Maximum zone-centre phonon frequency without LO shift, band gap and effective hole mass for a set of crystals that contain cadmium

Calculations with PBEsol in VASP give the maximum zone-centre phonon frequency without LO shift, band gap and effective hole mass of the 9 crystals that contain cadmium listed here.

<table>
<tr><th>crystal</th><th>structure</th><th>max. phonon at Γ, no LO shift (cm⁻¹)</th><th>band gap (eV)</th><th>hole mass (mₑ)</th></tr>
<tr><td>MgCd2S3</td><td>I-4m2</td><td>346.8</td><td>1.6</td><td>0.41</td></tr>
<tr><td>Be4CdS5</td><td>I-4m2</td><td>634.0</td><td>2.6</td><td>0.61</td></tr>
<tr><td>Zn4CdSe3S2</td><td>I-4m2</td><td>308.0</td><td>1.2</td><td>0.26</td></tr>
<tr><td>Zn3CdSeS3</td><td>R3m</td><td>307.2</td><td>1.4</td><td>0.34</td></tr>
<tr><td>Zn4CdTe5</td><td>R3m</td><td>197.3</td><td>0.9</td><td>0.22</td></tr>
<tr><td>CaCdC2O6</td><td>R-3</td><td>1408.8</td><td>3.5</td><td>1.94</td></tr>
<tr><td>ZnCd3TeSe3</td><td>P3m1</td><td>218.3</td><td>0.5</td><td>0.18</td></tr>
<tr><td>Zn3CdSe3S</td><td>R3m</td><td>281.0</td><td>1.1</td><td>0.24</td></tr>
<tr><td>Mg3CdSe4</td><td>P-43m</td><td>298.0</td><td>1.9</td><td>0.41</td></tr>
</table>

Of the crystals in the table, CaCdC2O6 has the largest effective hole mass at 1.94 mₑ, and ZnCd3TeSe3 has the smallest, at 0.18 mₑ. As a rule, the crystals with the larger band gap are also those whose effective hole mass is larger.

As is usual for PBEsol, the calculated band gaps are likely somewhat smaller than measured ones.